# Crystals of space group Cm that contain oxygen: mean nearest-neighbour distance and band gap

The table lists the mean nearest-neighbour distance and band gap of 10 crystals of space group Cm that contain oxygen, which we calculate with PBE in VASP 6.6.1.

```
crystal,mean nearest-neighbour distance (Å),band gap (eV)
CdCuSeSO8,1.67,0.0
BeCd3O4,1.93,0.3
Ga2Cd3GeO8,2.00,0.4
CdSn3O4,2.16,0.8
HfGeSn2O8,2.00,1.8
Ta3NbN4O4,1.95,2.0
LuNb2AlO8,1.92,3.2
LuScAlGaO6,1.93,3.5
Ba3PbS2O10,1.82,3.5
Y3ScO6,2.18,3.8
```

At 2.18 Å, the mean nearest-neighbour distance of Y3ScO6 exceeds that of every other crystal here, and at 1.67 Å, the mean nearest-neighbour distance of CdCuSeSO8 falls below all the rest. In this table, the mean nearest-neighbour distance and the band gap show no clear relation. Despite a similar mean nearest-neighbour distance, 2.16 Å for CdSn3O4 and 2.18 Å for Y3ScO6, the two differ clearly in the band gap: 0.8 eV against 3.8 eV.